The mean nearest-neighbour distance and effective electron mass of crystals that contain lanthanum

For 6 crystals that contain lanthanum, the mean nearest-neighbour distance and effective electron mass come from calculations with r2SCAN in the unnamed plane-wave code. The table collects them.

```
crystal,structure,mean nearest-neighbour distance (Å),electron mass (mₑ)
LaAl2AsO6,R32,1.9713,0.337
LaAl2BiO6,I-42m,2.0214,0.314
LaYGa2O6,R32,2.0377,0.512
LaAgPbTeO6,F-43m,2.1502,0.702
LaHfNO2,I2_12_12_1,2.1750,0.670
La2Sc2Ga2InN7,Imm2,2.2121,0.827
```

The mean nearest-neighbour distance and the effective electron mass tend to rise together. A larger mean nearest-neighbour distance usually comes with a larger effective electron mass. LaAl2BiO6 and LaAl2AsO6 go against this. LaAl2BiO6 has a larger mean nearest-neighbour distance (2.0214 Å against 1.9713 Å), yet its effective electron mass is smaller (0.314 mₑ against 0.337 mₑ). The largest effective electron mass belongs to La2Sc2Ga2InN7, at 0.827 mₑ. The smallest belongs to LaAl2BiO6, at 0.314 mₑ.